## Summary of change in volume per atom and distance to the site's neighbours in point defects in crystals that contain cobalt

For 12 point defects in crystals that contain cobalt, change in volume per atom and distance to the site's neighbours were calculated with PET-OMat-S in UPET 0.3.1 and are tabulated below.

```json
[
  {"crystal": "HfCo2", "crystal structure": "cubic Laves", "defect": "Fe-doped, cell of 24 atoms", "change in volume (%)": 0.362, "mean distance to neighbours (Å)": 2.4143},
  {"crystal": "TiCo", "crystal structure": "CsCl type", "defect": "Ni-doped, cell of 32 atoms", "change in volume (%)": 0.024, "mean distance to neighbours (Å)": 2.5860},
  {"crystal": "CoNi3Si8", "crystal structure": "Pm-3m", "defect": "Ag-doped, cell of 24 atoms", "change in volume (%)": 4.183, "mean distance to neighbours (Å)": 2.5042},
  {"crystal": "Fe4CoNi3", "crystal structure": "Cmmm", "defect": "8.33% Pt", "change in volume (%)": 1.704, "mean distance to neighbours (Å)": 2.5814},
  {"crystal": "Co", "crystal structure": "fcc", "defect": "6.25% Hf", "change in volume (%)": 5.110, "mean distance to neighbours (Å)": 2.6234},
  {"crystal": "Co9S8", "crystal structure": "Fm-3m", "defect": "Ni-doped, cell of 34 atoms", "change in volume (%)": 0.830, "mean distance to neighbours (Å)": 2.3940},
  {"crystal": "GaCo", "crystal structure": "CsCl type", "defect": "Sn-doped, cell of 32 atoms", "change in volume (%)": 1.959, "mean distance to neighbours (Å)": 2.5622},
  {"crystal": "FeCo", "crystal structure": "CsCl type", "defect": "W-doped, cell of 32 atoms", "change in volume (%)": 1.163, "mean distance to neighbours (Å)": 2.5115},
  {"crystal": "CoCu2", "crystal structure": "fluorite", "defect": "25% Ru", "change in volume (%)": 3.192, "mean distance to neighbours (Å)": 2.4683},
  {"crystal": "FeCoNi", "crystal structure": "I4mm", "defect": "Ga-doped, cell of 27 atoms", "change in volume (%)": 0.500, "mean distance to neighbours (Å)": 2.5464},
  {"crystal": "Co2Ir", "crystal structure": "P-3m1", "defect": "12.5% Ni, −0.8% biaxial strain in the (0001) plane", "change in volume (%)": -0.484, "mean distance to neighbours (Å)": 2.6238},
  {"crystal": "FeCo2Ni", "crystal structure": "P4/mmm", "defect": "12.5% Al", "change in volume (%)": 0.225, "mean distance to neighbours (Å)": 2.5239}
]
```

No clear link between the distance to the site's neighbours and the change in volume per atom appears here.